Calculated values of density of states near the Fermi level and maximum shift of a host atom are given below for 15 molybdenum vacancies. All were obtained with rev-vdW-DF2 in VASP.

```
crystal,crystal structure,defect,DOS within 0.4 eV of the Fermi level (states/eV per atom),max. shift of a host atom (Å)
TaMoSe4,P-6m2,"Mo vacancy, cell of 23 atoms",0.7,0.027
NbWMo2Se8,Pmm2,"Mo vacancy (site 1 of 2), cell of 23 atoms",0.6,0.049
TaMoSe2S2,P-6m2,"Mo vacancy, cell of 23 atoms",0.7,0.031
TaMoS4,P-6m2,"Mo vacancy, cell of 23 atoms",0.7,0.060
NbMo3Se8,P-6m2,"Mo vacancy (site 1 of 2), cell of 35 atoms",0.5,0.055
TiMo3Se4S4,Pmm2,"Mo vacancy (site 1 of 3), cell of 23 atoms",0.2,1.108
NbWMo2S8,Pmm2,"Mo vacancy (site 1 of 2), cell of 23 atoms",0.6,0.087
VMoSe2S2,P3m1,"Mo vacancy, cell of 23 atoms",0.6,0.099
Mo3SnS8,P-6m2,"Mo vacancy (site 2 of 2), cell of 35 atoms",0.2,0.326
MoTeS,P3m1,"Mo vacancy (site 2 of 4), cell of 35 atoms",0.3,0.193
NbMoSe4,P-6m2,"Mo vacancy, cell of 23 atoms",0.8,0.027
PtMoTeSe3,P3m1,"Mo vacancy, cell of 23 atoms",0.7,0.146
TiMoTe4,P-6m2,"Mo vacancy, cell of 23 atoms",0.7,0.071
TiMoS4,R3m,"Mo vacancy, cell of 23 atoms",0.5,0.609
ReMo3S8,Pmm2,"Mo vacancy (site 3 of 3), cell of 23 atoms",0.6,0.049
```

- Among the 3 crystals that contain titanium, the maximum shift of a host atom averages 0.596 Å, against 0.096 Å among the others.
- A higher density of states near the Fermi level mostly goes with a smaller maximum shift of a host atom.
- One departure from this is found for the Mo vacancy in PtMoTeSe3 compared with the Mo vacancy in NbMo3Se8. The density of states near the Fermi level is higher for the Mo vacancy in PtMoTeSe3 (0.7 states/eV per atom against 0.5 states/eV per atom), but the maximum shift of a host atom is larger (0.146 Å against 0.055 Å).